The entries of the following table give the formation energy and volume per atom of 7 crystals of space group Cmc2_1 that contain oxygen, as computed with SevenNet-0+D3(BJ) in SevenNet.

```
crystal    formation energy (eV/atom)  volume per atom (Å³)
Ge2N2O                          -0.65                  13.8
Zn2CdO3                         -1.34                  13.5
Li2SnO3                         -1.89                  12.0
Li2GeO3                         -2.08                  10.7
Li2SiO3                         -2.64                   9.8
Sc2ZrGeO7                       -2.88                  11.9
Sc2ZrSiO7                       -3.14                  11.2
```

The formation energy ranges from -3.14 eV/atom for Sc2ZrSiO7 to -0.65 eV/atom for Ge2N2O. On the whole, the volume per atom follows the formation energy, with crystals of higher formation energy mostly showing a larger volume per atom. The trend does not hold for every pair. For Li2GeO3 the formation energy is -2.08 eV/atom, higher than the -2.88 eV/atom of Sc2ZrGeO7, but the volume per atom of Li2GeO3 is 10.7 Å³, which is smaller than the 11.9 Å³ found for Sc2ZrGeO7. For Li2SiO3 -2.64 eV/atom, Li2GeO3 -2.08 eV/atom, Li2SnO3 -1.89 eV/atom, each step down the group of the varying element raises the formation energy.